Calculated density of states near the Fermi level and work function of films with (001) faces that contain nitrogen

Below are 7 films with (001) faces that contain nitrogen with their density of states near the Fermi level and work function. I computed every value in GPAW at the PBE level. The structures used here had already been relaxed with PBEsol.

| crystal | crystal structure | film | DOS within 0.2 eV of the Fermi level (states/eV per atom) | work function (eV) |
|---|---|---|---|---|
| Ti2N(001) | I4_1/amd | 8.8 Å | 0.55 | 3.525 |
| Ti3Nb2N5(001) | Immm | 7.6 Å | 0.49 | 3.437 |
| Zr2HfN3(001) | Immm | 4.8 Å | 0.61 | 3.080 |
| TiN(001) | rock salt | 10.5 Å | 0.42 | 2.927 |
| ZrN(001) | rock salt | 15.9 Å | 0.33 | 2.254 |
| HfN(001) | rock salt | 11.3 Å | 0.32 | 2.246 |
| ZrHfN2(001) | I4_1/amd | 9.0 Å | 0.38 | 2.161 |

Most crystals with a higher density of states near the Fermi level also come out with a larger work function. This does not hold for Zr2HfN3(001) and Ti2N(001): Zr2HfN3(001) has the higher density of states near the Fermi level of the two, 0.61 states/eV per atom against 0.55 states/eV per atom, and still the smaller work function, 3.080 eV against 3.525 eV. The density of states near the Fermi level is highest for Zr2HfN3(001), at 0.61 states/eV per atom, and lowest for HfN(001), at 0.32 states/eV per atom.